The table below lists the lattice parameter c, bulk modulus and Poisson's ratio of 8 crystals of space group P4/mmm, as calculated with optB88-vdW in CP2K.

| crystal | c (Å) | bulk modulus (GPa) | Poisson's ratio |
|---|---|---|---|
| HfTiC2 | 4.4984 | 239.11 | 0.20 |
| HfTaC2 | 4.5336 | 283.15 | 0.20 |
| CsSnI2Cl | 5.5608 | 19.01 | 0.30 |
| SnPbTeS | 6.2843 | 42.81 | 0.25 |
| KCuF2 | 4.9346 | 52.52 | 0.37 |
| TiTaC2 | 4.4028 | 291.93 | 0.21 |
| TaNbC2 | 4.4765 | 311.22 | 0.23 |
| CsSnICl2 | 6.3210 | 21.33 | 0.32 |

Of the crystals in the table, TaNbC2 has the highest bulk modulus, at 311.22 GPa, and CsSnI2Cl has the lowest, at 19.01 GPa. In general, crystals with a higher bulk modulus have a smaller lattice parameter c, although the relation is not strict. The tendency is not followed by HfTaC2 and HfTiC2. Here HfTaC2 has the higher bulk modulus, 283.15 GPa compared with 239.11 GPa, while its lattice parameter c of 4.5336 Å is larger than the value of 4.4984 Å for HfTiC2. The 4 crystals that contain carbon have a mean bulk modulus of 281.35 GPa, compared with 33.92 GPa for the remaining crystals.